### A computational survey of maximum atomic spin moment and gap between filled and empty levels in point defects in crystals that contain silicon

We report the maximum atomic spin moment and gap between filled and empty levels of 13 point defects in crystals that contain silicon, calculated at the r2SCAN level with the unnamed code.

```json
[
  {"crystal": "SiO2", "crystal structure": "P4_12_12", "defect": "3.12% C", "max. spin moment of an atom (μB)": 1.04, "gap between filled and empty levels (eV)": 3.05},
  {"crystal": "Li2SiO3", "crystal structure": "Cmc2_1", "defect": "Li-on-Si antisite, cell of 48 atoms", "max. spin moment of an atom (μB)": 1.02, "gap between filled and empty levels (eV)": 0.90},
  {"crystal": "Cu2SiS3", "crystal structure": "Cmc2_1", "defect": "Cd-doped, cell of 36 atoms", "max. spin moment of an atom (μB)": 0.21, "gap between filled and empty levels (eV)": 0.54},
  {"crystal": "Si3N4", "crystal structure": "P31c", "defect": "far pair of Re dopants, cell of 28 atoms", "max. spin moment of an atom (μB)": 0.49, "gap between filled and empty levels (eV)": 0.49},
  {"crystal": "SiC", "crystal structure": "P3m1", "defect": "Cu-doped, cell of 70 atoms", "max. spin moment of an atom (μB)": 0.59, "gap between filled and empty levels (eV)": 0.48},
  {"crystal": "Ca3SiO5", "crystal structure": "R3m", "defect": "Ca vacancy (site 1 of 3), cell of 26 atoms", "max. spin moment of an atom (μB)": 0.77, "gap between filled and empty levels (eV)": 0.44},
  {"crystal": "In2Si2O7", "crystal structure": "C2/m", "defect": "Hg-doped, cell of 33 atoms", "max. spin moment of an atom (μB)": 0.21, "gap between filled and empty levels (eV)": 0.32},
  {"crystal": "YScSiO5", "crystal structure": "C2", "defect": "Y interstitial, cell of 33 atoms", "max. spin moment of an atom (μB)": 0.38, "gap between filled and empty levels (eV)": 0.31},
  {"crystal": "TiSi2C3", "crystal structure": "I-4m2", "defect": "Ti vacancy, cell of 53 atoms", "max. spin moment of an atom (μB)": 0.23, "gap between filled and empty levels (eV)": 0.00},
  {"crystal": "LuScSi2O7", "crystal structure": "C2", "defect": "H interstitial, cell of 34 atoms", "max. spin moment of an atom (μB)": 0.29, "gap between filled and empty levels (eV)": 0.00},
  {"crystal": "Si5GeN8", "crystal structure": "I-4", "defect": "Al-doped, cell of 56 atoms", "max. spin moment of an atom (μB)": 0.06, "gap between filled and empty levels (eV)": 0.00},
  {"crystal": "RuSi", "crystal structure": "P2_13", "defect": "6.25% Ir", "max. spin moment of an atom (μB)": 0.13, "gap between filled and empty levels (eV)": 0.00},
  {"crystal": "Si7Ge", "crystal structure": "Cm", "defect": "close pair of Al dopants, cell of 32 atoms", "max. spin moment of an atom (μB)": 0.00, "gap between filled and empty levels (eV)": 0.00}
]
```

On the whole, the data show a positive tendency, with a larger maximum atomic spin moment mostly found alongside a larger gap between filled and empty levels. Cd-doped Cu2SiS3 and the Y interstitial in YScSiO5 run counter to this tendency. The gap between filled and empty levels of Cd-doped Cu2SiS3 (0.54 eV) exceeds that of the Y interstitial in YScSiO5 (0.31 eV), whereas the maximum atomic spin moment of Cd-doped Cu2SiS3 (0.21 μB) is smaller than that of the Y interstitial in YScSiO5 (0.38 μB). A second counter-example is provided by Hg-doped In2Si2O7 and the H interstitial in LuScSi2O7, where Hg-doped In2Si2O7 has the larger gap between filled and empty levels (0.32 eV and 0.00 eV, respectively) but its maximum atomic spin moment is smaller (0.21 μB and 0.29 μB, respectively).